For 15 crystals of space group P3m1 that contain arsenic, we calculated the elastic constant C44 and shear modulus with PBEsol, using VASP 6.6.1, and gathered the results in the table. The mean atomic mass is simply worked out from the formula, not calculated like the other properties.

```
crystal      C44 (GPa)  mean atomic mass (u)  shear modulus (GPa)
In4SbAs2P           20                    95                 23.5
AlIn5Sb3As3         21                    99                 23.3
In3SbAsP            22                    95                 24.0
MgCd2AsP            23                    71                 23.9
BaSrHgAs2           24                   115                 18.2
GaIn2As2N           26                    77                 30.7
Al2GaSb2As          27                    74                 29.3
Ga3InAs2N2          28                    63                 36.8
Al4SbAs2P           28                    51                 35.7
Al2BSb2As           29                    64                 27.0
ZnSiAsP             30                    50                 35.9
Ga4SbAs2P           32                    73                 37.7
Al5BAs6             33                    50                 39.8
AlGaBAs3            44                    55                 50.1
AlGa5As2N4          44                    48                 55.5
```

- Moving one element down its group gives Al4SbAs2P 28 GPa, Ga4SbAs2P 32 GPa, In4SbAs2P 20 GPa. The elastic constant C44 neither rises nor falls all the way.
- Crystals with a higher elastic constant C44 tend to have a higher shear modulus as well, though not in every case.
- The trend does not hold for BaSrHgAs2 and In4SbAs2P. With 24 GPa against 20 GPa, BaSrHgAs2 is the one whose elastic constant C44 is higher, but its shear modulus is lower (18.2 GPa against 23.5 GPa).
- Split the table in two. The 3 crystals that contain boron average 35 GPa in elastic constant C44, the others 27 GPa.